# Net spin moments per atom of crystals of three elements

For 18 crystals of three elements, the net spin moments per atom were calculated with WC in FLEUR and are given in the table. Structures had been relaxed with PBE before these calculations. The mean atomic mass column follows directly from each formula.

```
crystal            mean atomic mass (u)  net moment per atom (μB)
MnRh2Sn (Heusler)                    95                       1.2
FeNi9Pt2 (P4/mmm)                    81                       0.8
GdInAu (P-62m)                      156                       2.4
Fe3Ni4Hg (Pmmm)                      75                       1.3
MnAuP (P-62m)                        94                       1.3
Fe2CoNi2 (Imm2)                      58                       1.6
Fe3Co2Ni (P4/mmm)                    57                       2.1
FeNi3Pt4 (P-4m2)                    127                       0.7
Mn2NiPt (I4/mmm)                     91                       2.2
LaCeBr6 (P-6)                        95                       0.1
LaMn2Si2 (I4/mmm)                    61                       0.7
Ni9PdPt2 (P4/mmm)                    85                       0.6
V6GaPb (Pm-3)                        73                       0.0
Gd2CuO4 (I4/mmm)                     63                       2.0
CoNiCu2 (Pmm2)                       61                       0.5
Co7SiGe (P3m1)                       57                       1.0
LiTlRu2 (I4/mmm)                    103                       0.3
Na2Ti3Cl8 (R-3m)                     36                       0.5
```

Net spin moment per atom does not follow mean atomic mass in any clear way across these crystals.